## Crystals that contain germanium: mean nearest-neighbour distance, formation energy and density

Below are the mean nearest-neighbour distance, formation energy and density of 12 crystals that contain germanium. We calculated them with PBEsol, using VASP. One column is different: the mean atomic mass is taken from the formula, not from the calculations.

```
crystal     structure  mean nearest-neighbour distance (Å)  formation energy (eV/atom)  mean atomic mass (u)  density (g/cm³)
Si7Ge4Sn           Cm                               2.3862                      0.0552                    50              3.8
In2GeTe4        I-4m2                               2.9067                     −0.1057                   116              6.5
TaVGe          P4/nmm                               2.5646                     −0.4163                   102             11.3
Ge2SnSe3        P-3m1                               2.8234                     −0.3005                    83              6.0
Si4Ge2PbC3       P3m1                               2.1013                      0.1220                    50              5.6
SiGe10Pb           P1                               2.4945                      0.1635                    80              6.3
HfSiGe2           R3m                               2.4515                      0.3375                    88              6.1
Pt4GeSe5         R-3m                               2.6052                     −0.0807                   125             11.4
SiGe5            P2_1                               2.4461                      0.1192                    65              5.4
Mg2ZrGeN4          Cm                               1.9134                     −0.6321                    34              3.7
Si3GeSnC3        Pmm2                               1.9779                      0.2375                    39              4.7
NiPtIr2Ge4         Pm                               2.4411                     −0.4127                   116             12.7
```

Of all the crystals here, In2GeTe4 has the largest mean nearest-neighbour distance: 2.9067 Å. At the other end sits Mg2ZrGeN4, with 1.9134 Å. Compare the mean nearest-neighbour distance with the mean atomic mass. In most cases the crystal whose mean nearest-neighbour distance is larger also has the higher mean atomic mass. Ge2SnSe3 is an exception. Its mean nearest-neighbour distance is larger than that of NiPtIr2Ge4 (2.8234 Å against 2.4411 Å). Yet its mean atomic mass is lower: 83 u against 116 u.